For 10 crystals of four elements, the maximum zone-centre phonon frequency without LO shift, bulk modulus, effective electron mass and Young's modulus given below were calculated with PBEsol using VASP. Not all of these crystals have been made, and calculations like these cannot show whether they can be.

```
crystal     structure  max. phonon at Γ, no LO shift (cm⁻¹)  bulk modulus (GPa)  electron mass (mₑ)  Young's modulus (GPa)
YbYAl2O6        P-3m1                                   844               190.6               0.385                  236.9
Ba2CaWO6        Fm-3m                                   836               124.7               0.798                  171.0
MgTiGaIr        F-43m                                   341               161.3               0.895                  162.2
ZrHfPb2O6         R3m                                   805               138.2               0.346                  158.9
Cd2SiSnP4         I-4                                   453                73.0               0.110                   88.9
ZnAlAsSe          R3m                                   364                68.0               0.110                   87.9
AlGaIn2S6          R3                                   359                85.2               0.106                   81.6
Al2InSbAs2       Imm2                                   343                60.0               0.061                   79.4
CaCu2SnSe4      I-42m                                   230                54.9               0.080                   26.7
KSrIn3P4        P-43m                                   378                42.7               0.072                   24.2
```

The largest effective electron mass belongs to MgTiGaIr, at 0.895 mₑ. The smallest belongs to Al2InSbAs2, at 0.061 mₑ. The Young's modulus and the effective electron mass tend to rise together: a higher Young's modulus usually means a larger effective electron mass. For YbYAl2O6 and MgTiGaIr, the Young's modulus is 236.9 GPa and 162.2 GPa, and the effective electron mass is 0.385 mₑ and 0.895 mₑ. Here the crystal with the higher Young's modulus has the smaller effective electron mass, against the tendency. Of the crystals listed, 3 contain indium. Their mean effective electron mass is 0.080 mₑ, compared with 0.389 mₑ for the others.